**Values of band gap and formation energy in a set of crystals of space group Ima2**

For 19 crystals of space group Ima2, the band gap and formation energy were calculated with PBE using Quantum ESPRESSO, and the results are collected below. Unlike the calculated columns, the mean atomic mass comes from the formula.

```
crystal      mean atomic mass (u)  band gap (eV)  formation energy (eV/atom)
HfSiO4                         45          4.519                     −2.9989
HfGeO4                         53          3.906                     −2.4117
BaSrI2O                        99          3.193                     −2.2558
SiGeO4                         27          3.921                     −2.1461
Ba2In2O5                       65          0.904                     −2.0507
SnSiO4                         35          2.393                     −1.9706
Ta2NbCN2                       82          0.000                     −0.9136
Ba2ZnBiAs                     125          0.413                     −0.8514
Ba2ZnBiSb                     134          0.250                     −0.8251
Zn2SeS                         60          1.419                     −0.7486
ZrTaSi                        100          0.000                     −0.6424
RbK3Te4Se                      88          0.945                     −0.5994
Al2GaInAsP3                    51          1.220                     −0.4387
HfWSi                         130          0.000                     −0.4159
TaWSi                         131          0.000                     −0.3406
FeCoB                          42          0.000                     −0.2837
AlGaBiP                        84          0.000                     −0.1183
MgSnN2                         43          0.000                      0.0442
NbSiC2                         36          0.000                      0.1434
```

A mean band gap of 3.139 eV holds for the 6 crystals that contain oxygen, compared with 0.327 eV for the remaining ones. Crystals with a larger band gap tend to have a lower formation energy. Compared with Ta2NbCN2, Al2GaInAsP3 has a larger band gap (1.220 eV versus 0.000 eV) and yet a higher formation energy (−0.4387 eV/atom versus −0.9136 eV/atom).

Measured band gaps are usually larger than those obtained with PBE.